Computed density and mean nearest-neighbour distance of selected crystals of space group P6_3/mmc

This table lists the density and mean nearest-neighbour distance of 7 crystals of space group P6_3/mmc, calculated with PET-OMAD-S in UPET 0.3.1. Mean atomic masses are derived from the formulas and do not depend on the calculations.

| crystal | mean atomic mass (u) | density (g/cm³) | mean nearest-neighbour distance (Å) |
|---|---|---|---|
| CaMg2 | 29.56 | 1.8 | 3.23 |
| CaTe | 83.84 | 3.6 | 3.09 |
| NbAs | 83.91 | 7.9 | 2.60 |
| TiMn2 | 52.58 | 7.2 | 2.44 |
| Ti2S | 42.60 | 4.6 | 2.44 |
| NiPtSi | 93.95 | 12.6 | 2.40 |
| AlAuO2 | 63.99 | 9.6 | 1.97 |

CaMg2 shows the largest mean nearest-neighbour distance in the set, 3.23 Å, while AlAuO2 shows the smallest, 1.97 Å. The density and the mean nearest-neighbour distance broadly move in opposite directions: where the density is higher, the mean nearest-neighbour distance is usually smaller. One case that departs from this is NbAs, whose density of 7.9 g/cm³ exceeds the 4.6 g/cm³ of Ti2S, while its mean nearest-neighbour distance of 2.60 Å is larger than the 2.44 Å of Ti2S.